# Calculated outward shift of the neighbours, defect formation energy and maximum shift of a host atom for point defects in crystals that contain gallium

For 7 point defects in crystals that contain gallium, outward shift of the neighbours, defect formation energy and maximum shift of a host atom were calculated with MACE-MPA-0 using MACE 0.3.16. The results are listed below.

| crystal | crystal structure | defect | mean outward shift of neighbours (Å) | defect formation energy (eV) | max. shift of a host atom (Å) |
|---|---|---|---|---|---|
| Al2GaAs3 | P3m1 | As-on-Ga antisite, cell of 24 atoms | 0.05 | 1.6 | 0.06 |
| GaInAs2 | P-4m2 | In-on-Ga antisite, cell of 32 atoms | 0.13 | 0.2 | 0.13 |
| Sr2GaIn2Pb | P3m1 | In vacancy (next to 3 Pb), cell of 23 atoms | -0.30 | 0.4 | 0.33 |
| Al4Ga4As5P3 | Pm | Al vacancy (site 4 of 4), cell of 31 atoms | -0.11 | 3.8 | 0.36 |
| AlGaIn2As4 | R3m | In vacancy (site 1 of 2), cell of 31 atoms | -0.34 | 2.1 | 0.40 |
| AlGa4As5 | Cm | As vacancy (site 5 of 5), cell of 29 atoms | -0.44 | 2.8 | 0.45 |
| Al4GaCuO8 | F-43m | O vacancy (next to 3 Al and 1 Cu), cell of 27 atoms | -0.21 | 5.5 | 0.78 |

In most pairs of crystals, the one with the larger maximum shift of a host atom also has the higher defect formation energy. The In-on-Ga antisite in GaInAs2 and the As-on-Ga antisite in Al2GaAs3 run against this tendency. The In-on-Ga antisite in GaInAs2 has the larger maximum shift of a host atom, 0.13 Å against 0.06 Å, yet its defect formation energy is lower: 0.2 eV against 1.6 eV. Of all entries, the O vacancy in Al4GaCuO8 shows the largest maximum shift of a host atom and the As-on-Ga antisite in Al2GaAs3 the smallest: 0.78 Å against 0.06 Å.